# Computed density and volume per atom for a set of crystals of space group I4/mmm

Using VASP 6.6.1 with PBE, we calculated the density and volume per atom of 12 crystals of space group I4/mmm. The table summarizes the values.

| crystal | density (g/cm³) | volume per atom (Å³) |
|---|---|---|
| AlN | 4.05 | 8.4 |
| YAl3N4 | 4.50 | 10.4 |
| BeC2 | 1.57 | 11.6 |
| HfC | 12.60 | 12.6 |
| Zn2Cu | 7.92 | 13.6 |
| Mg3Sn2N2 | 4.46 | 18.0 |
| Sr2NbO2 | 5.14 | 19.4 |
| Ca2ZrN2 | 3.32 | 19.9 |
| SiGeTe2S2 | 5.02 | 23.1 |
| Sn2As2Te | 6.43 | 26.6 |
| SrPb2 | 8.07 | 34.4 |
| Sr3Nb | 3.97 | 37.2 |

The highest density in the table belongs to HfC (12.60 g/cm³), and the lowest belongs to BeC2 (1.57 g/cm³). There is no clear connection between the volume per atom and the density of these crystals. To obtain the density in g/cm³, take the mean atomic mass in u, divide it by the volume per atom in Å³, and multiply the result by 1.6605.